Listed below are 8 crystals of space group Pmc2_1 with their lattice parameter a and effective hole mass, all calculated with LDA using VASP.

```
crystal  a (Å)  hole mass (mₑ)
GaAlP2   3.824           0.345
AlInP2   3.970           0.316
SrPbO2   5.003           0.288
CsGe3P3  3.636           1.022
NaGe3P3  3.592           0.547
LiGe3P3  3.579           0.357
GaInN2   3.310           0.228
InAlN2   3.271           0.534
```

The largest effective hole mass in the table belongs to CsGe3P3, at 1.022 mₑ, and the smallest to GaInN2, at 0.228 mₑ. Within this table, the lattice parameter a cannot be read from the effective hole mass. The mean effective hole mass is 0.642 mₑ for the 3 crystals that contain germanium and 0.342 mₑ for the others.